Comparing formation energy and mean nearest-neighbour distance across crystals of four elements

I calculated the formation energy and mean nearest-neighbour distance of 10 crystals of four elements with PBE+D3(BJ). The program used was GPAW 26.7.0. The results are collected in the table. The mean atomic mass depends only on the chemical formula. It is therefore not a calculated property.

```
crystal             formation energy (eV/atom)  mean nearest-neighbour distance (Å)  mean atomic mass (u)
Zr2TiSe3S3 (P3m1)                       −1.419                                2.551                  62.6
VMo3Se3S5 (P3m1)                        −0.887                                2.418                  61.3
Sb3AsTe5Se (Cm)                         −0.050                                2.797                 115.7
ZrHf4TeSe9 (P3m1)                       −1.286                                2.685                 109.6
Hf3V2Te4Se6 (P3m1)                      −0.887                                2.663                 108.1
Mo4Te3Se4S (P3m1)                       −0.545                                2.557                  92.9
V2Pt2TeS7 (P3m1)                        −0.433                                2.423                  70.3
W3MoTe7Se (Pm)                          −0.161                                2.711                 135.0
ZrHf2NbTe8 (P-3m1)                      −0.724                                2.850                 130.2
HfTaW2Se8 (P-6m2)                       −0.728                                2.584                 113.2
```

When the mean atomic mass is higher, the mean nearest-neighbour distance is usually larger too. Comparing V2Pt2TeS7 and Zr2TiSe3S3 shows an exception. The mean atomic mass is higher for V2Pt2TeS7 (70.3 u) than for Zr2TiSe3S3 (62.6 u). The mean nearest-neighbour distance, however, is smaller for V2Pt2TeS7 (2.423 Å) than for Zr2TiSe3S3 (2.551 Å). ZrHf2NbTe8 has a mean nearest-neighbour distance of 2.850 Å. This is the largest mean nearest-neighbour distance in the table. VMo3Se3S5 has the smallest mean nearest-neighbour distance, at 2.418 Å.